Films that contain gallium: ionisation energy, surface energy and band gap

Calculated ionisation energy, surface energy and band gap are given for 9 films that contain gallium, using r2SCAN as implemented in GPAW.

| crystal | crystal structure | film | ionisation energy (eV) | surface energy (J/m²) | band gap (eV) |
|---|---|---|---|---|---|
| GaInS3(11-20) | R3c | 12.7 Å | 6.939 | 0.2 | 1.827 |
| Ga2SbAs(11-20) | P3m1 | 4.2 Å | 5.546 | 0.4 | 1.804 |
| Ga3AlAs4(11-20) | P3m1 | 8.0 Å | 5.554 | 0.7 | 1.780 |
| GaSb(10-10) | wurtzite | 3.8 Å | 5.182 | 0.4 | 1.507 |
| GaAs(110) | zinc blende | 12.1 Å | 5.195 | 0.7 | 1.219 |
| GaTlTe2(100) | I4/mcm | 8.4 Å | 5.659 | 0.2 | 1.100 |
| Al5GaSb6(010) | Cm | 13.2 Å | 5.017 | 0.7 | 0.969 |
| AlGaInAs3(11-20) | P3m1 | 6.2 Å | 5.385 | 0.7 | 0.696 |
| AlGa2Sb3(100) | Imm2 | 6.5 Å | 4.944 | 0.6 | 0.298 |

Among all entries, GaInS3(11-20) has the highest ionisation energy at 6.939 eV, while AlGa2Sb3(100) has the lowest at 4.944 eV. Where the band gap is larger, the ionisation energy is usually higher too. Compared with GaTlTe2(100), Ga2SbAs(11-20) has a larger band gap (1.804 eV versus 1.100 eV) and yet a lower ionisation energy (5.546 eV versus 5.659 eV). Likewise, GaSb(10-10) shows a larger band gap than AlGaInAs3(11-20) (1.507 eV versus 0.696 eV), while its ionisation energy (5.182 eV) is lower than that of AlGaInAs3(11-20) (5.385 eV). Among the 4 crystals that contain antimony, the mean ionisation energy is 5.172 eV. For all others it is 5.746 eV. The band gap barely separates GaInS3(11-20) (1.827 eV) from Ga2SbAs(11-20) (1.804 eV), whereas the ionisation energy does (6.939 eV versus 5.546 eV).